### Results for point defects in crystals that contain oxygen: defect formation energy, maximum atomic spin moment and gap between filled and empty levels

We calculated the defect formation energy, maximum atomic spin moment and gap between filled and empty levels of 8 point defects in crystals that contain oxygen with PBE+D3(BJ) in VASP 6.6.1. The table reports the results.

| crystal | crystal structure | defect | defect formation energy (eV) | max. spin moment of an atom (μB) | gap between filled and empty levels (eV) |
|---|---|---|---|---|---|
| NiO2 | P-3m1 | Ni vacancy, cell of 26 atoms | 6.5 | 0.45 | 0.040 |
| SbOF | Pnma | F vacancy, cell of 23 atoms | 4.4 | 0.29 | 0.686 |
| Hg2SiO4 | Fddd | Hg vacancy, cell of 27 atoms | 3.7 | 0.28 | 0.000 |
| NbI2O | C2 | Nb vacancy, cell of 31 atoms | 5.4 | 0.38 | 0.266 |
| Ge2CO2 | I-4m2 | Ge vacancy, cell of 24 atoms | 8.0 | 0.58 | 0.031 |
| ZrO2 | CdI2 type | Zr vacancy, cell of 26 atoms | 4.1 | 0.40 | 0.000 |
| CdH2O2 | P-3m1 | Cd vacancy, −1.6% biaxial strain in the (0001) plane, cell of 44 atoms | 4.5 | 0.15 | 0.000 |
| LiInO2 | P4/nmm | In vacancy, +1.5% biaxial strain in the (001) plane, cell of 31 atoms | 7.0 | 0.82 | 0.000 |

The maximum atomic spin moment is largest for the In vacancy in LiInO2 (0.82 μB). It is smallest for the Cd vacancy in CdH2O2 (0.15 μB). As a rule, a larger maximum atomic spin moment goes with a higher defect formation energy, though the rule need not hold for every pair. Compare the Zr vacancy in ZrO2 with the Cd vacancy in CdH2O2. The maximum atomic spin moment is 0.40 μB for the Zr vacancy in ZrO2 and 0.15 μB for the Cd vacancy in CdH2O2. The defect formation energy, however, is 4.1 eV for the Zr vacancy in ZrO2 and 4.5 eV for the Cd vacancy in CdH2O2, so it is lower for the Zr vacancy in ZrO2. Only neutral defects are treated. The pure elements serve as the source and sink for the atoms exchanged.